The table lists the substitution energy, distance to the site's neighbours and change in volume per atom of 7 gallium-doped crystals, calculated with r2SCAN in the unnamed plane-wave code.

```
crystal	crystal structure	defect	substitution energy (eV)	mean distance to neighbours (Å)	change in volume (%)
Mg2InAgS4	I-42m	Ga-doped, cell of 40 atoms	3.0	2.43	0.347
Mo3B2	P4/mbm	Ga-doped, cell of 30 atoms	2.1	2.14	2.820
ZrB2	P6/mmm	Ga-doped, cell of 24 atoms	2.7	2.01	4.383
TiAl4Mo	Amm2	Ga-doped, cell of 36 atoms	0.1	2.81	-0.021
Ta2Si	Ibam	Ga-doped, −1% biaxial strain in the (100) plane, cell of 24 atoms	1.0	2.62	0.515
MnAl12	Im-3	Ga-doped, cell of 26 atoms	0.1	2.77	-0.035
Ge3Sn	Fmm2	Ga-doped, cell of 32 atoms	-0.1	2.48	-1.539
```

In general, the distance to the site's neighbours is smaller where the change in volume per atom is larger. Ga-doped TiAl4Mo and Ga-doped Ge3Sn run against this tendency. The change in volume per atom is -0.021 % for Ga-doped TiAl4Mo and -1.539 % for Ga-doped Ge3Sn, but the distance to the site's neighbours of Ga-doped TiAl4Mo, 2.81 Å, is larger than that of Ga-doped Ge3Sn, 2.48 Å.

The defects carry no charge, and the pure elements serve as the reservoir for exchanged atoms in the energies.